For 12 point defects in crystals that contain nitrogen, the table gives the maximum gap near the Fermi level and defect formation energy. These are calculated values, obtained with PBEsol in VASP.

```
crystal,crystal structure,defect,max. gap near the Fermi level (eV),defect formation energy (eV)
Ga3AlN4,Pm,"O interstitial, cell of 33 atoms",2.4,1.05
GaAl3N4,P-42m,"Ga vacancy, −3% biaxial strain in the (001) plane, cell of 31 atoms",2.5,7.61
AlGa2BN4,Pm,"Al-on-Ga antisite (site 2 of 2), cell of 32 atoms",2.6,-1.73
SiGeN2O,P2_1,"Li interstitial, cell of 31 atoms",3.4,0.40
ScInN2,P3m1,"In interstitial, cell of 37 atoms",0.7,5.43
Sc2AlIn2N5,C2/m,"Al-on-In antisite, cell of 30 atoms",1.5,-2.53
Al2GaIn3N6,Cm,"Al-on-In antisite (site 1 of 2), cell of 36 atoms",0.8,-3.21
Si5GeN8,Pm,"Si-on-N antisite (site 8 of 8), cell of 28 atoms",1.4,8.44
LiMgN,Pnma,"H interstitial, cell of 25 atoms",2.0,1.72
AlGa2N3,P3m1,"N vacancy (site 2 of 6), cell of 47 atoms",2.3,5.69
ScGaN2,R-3m,"Sc-on-Ga antisite, cell of 28 atoms",1.1,-3.47
SiGeSnN4,Pm,"Sn-on-Ge antisite (site 1 of 2), cell of 28 atoms",1.3,1.50
```

The defect formation energy and the maximum gap near the Fermi level do not appear to be related in any clear way here. Averaged over the 3 crystals that contain indium, the maximum gap near the Fermi level is 1.0 eV, compared with 2.1 eV for the remaining crystals.